### Data on crystals of three elements: minimum direct gap, mean nearest-neighbour distance and density

This table collects calculated minimum direct gap, mean nearest-neighbour distance and density for 7 crystals of three elements, obtained with GFN1-xTB as implemented in tblite. The column of mean atomic mass derives from the chemical formula rather than from the calculations.

```
crystal          minimum direct gap (eV)  mean nearest-neighbour distance (Å)  density (g/cm³)  mean atomic mass (u)
Cu2HgI4 (I-42m)                      2.9                                 2.71            5.919                119.33
Ag2BrCl (Imma)                       1.6                                 2.83            5.860                 82.77
WMoS4 (P-3m1)                        1.0                                 2.43            6.531                 68.01
ZrMoS5 (Pm)                          0.5                                 2.32            3.273                 49.64
Si6PbC7 (R3m)                        2.3                                 1.94            4.534                 32.84
InB4P5 (Cm)                          0.5                                 2.05            3.635                 31.29
B2PN (I-42d)                         2.9                                 1.72            3.186                 16.65
```

No clear connection between mean atomic mass and minimum direct gap appears in these data.